## Calculated volume per atom and density of crystals that contain selenium

For each of 10 crystals that contain selenium, the table lists the volume per atom and density. These are computed values, obtained with PBEsol as implemented in VASP.

| crystal | structure | volume per atom (Å³) | density (g/cm³) |
|---|---|---|---|
| MgCd5Te3Se3 | P3m1 | 30.98 | 5.388 |
| Hg5SeS4 | Imm2 | 26.18 | 7.676 |
| Cd5PbTeSeS4 | Cm | 27.68 | 5.519 |
| MgZnHgSe3 | Cm | 25.69 | 5.678 |
| Zn3HgSe4 | P-43m | 23.92 | 6.184 |
| BaSeS | Cc | 30.59 | 4.494 |
| MoSe2O9 | Cmmm | 13.10 | 4.204 |
| KY3TeSeS3 | P-6 | 39.17 | 2.867 |
| CoCuSeO | R3m | 13.78 | 6.549 |
| HgPb3Te3Se | Amm2 | 31.81 | 8.377 |

For this set of crystals, the volume per atom and the density appear to vary independently of each other. Recall that the density follows from two quantities, the mean atomic mass and the volume per atom, as their quotient. Taking the mass in u and the volume in Å³, one multiplies by 1.6605 to arrive at g/cm³. No crystal in the table exceeds the density of HgPb3Te3Se, which is 8.377 g/cm³, and none falls below that of KY3TeSeS3, which is 2.867 g/cm³.